Here we present formation energy and minimum direct gap for 13 crystals that contain oxygen, all calculated with AM05 in SIESTA.

| crystal | structure | formation energy (eV/atom) | minimum direct gap (eV) |
|---|---|---|---|
| Rb3K3Ag2O2 | P-4m2 | -0.5590 | 0.2 |
| Sr2SeSO2 | R3m | -1.7749 | 0.5 |
| Li2TlCuO2 | I4mm | -1.1578 | 0.9 |
| MgZnO2 | Cm | -2.0130 | 1.9 |
| K2TaSbO6 | Fm-3m | -2.0772 | 2.0 |
| CaTi2PbO6 | P4/mmm | -2.7821 | 2.0 |
| TiSnO3 | P4mm | -2.3346 | 2.3 |
| ZnO | rock salt | -1.4256 | 2.4 |
| PbZrO3 | cubic perovskite | -2.4811 | 2.4 |
| Ca3LaTa3O12 | R3m | -3.1270 | 3.1 |
| Mg3ZnSi2O8 | R-3m | -2.5519 | 3.6 |
| KBrO3 | P2_1/m | -0.6305 | 4.1 |
| KClO3 | P2_1/m | -0.7656 | 5.2 |

At the two ends of the minimum direct gap range sit KClO3, with 5.2 eV, and Rb3K3Ag2O2, with 0.2 eV. The minimum direct gap does not follow the formation energy in any obvious way here.